### Mean nearest-neighbour distance and formation energy of crystals of four elements

We calculate the mean nearest-neighbour distance and formation energy of 6 crystals of four elements. We use PBEsol and run the calculations in GPAW 26.7.0. The table below shows the results.

| crystal | structure | mean nearest-neighbour distance (Å) | formation energy (eV/atom) |
|---|---|---|---|
| Cs2SiCl2F4 | I4/mmm | 2.186 | -2.662 |
| SiGeSn2S8 | Cmm2 | 2.349 | -0.233 |
| Hf3Co4Ni2Si6 | F222 | 2.352 | -0.808 |
| LuNiPtSi2 | I4mm | 2.449 | -0.832 |
| Rb2CuAsCl6 | P-3m1 | 2.700 | -1.207 |
| LiAlPtSn | F-43m | 2.753 | -0.543 |

Cs2SiCl2F4 shows the smallest mean nearest-neighbour distance, 2.186 Å. LiAlPtSn shows the largest, 2.753 Å. Compare the formation energy with the mean nearest-neighbour distance. No clear trend links them in this set.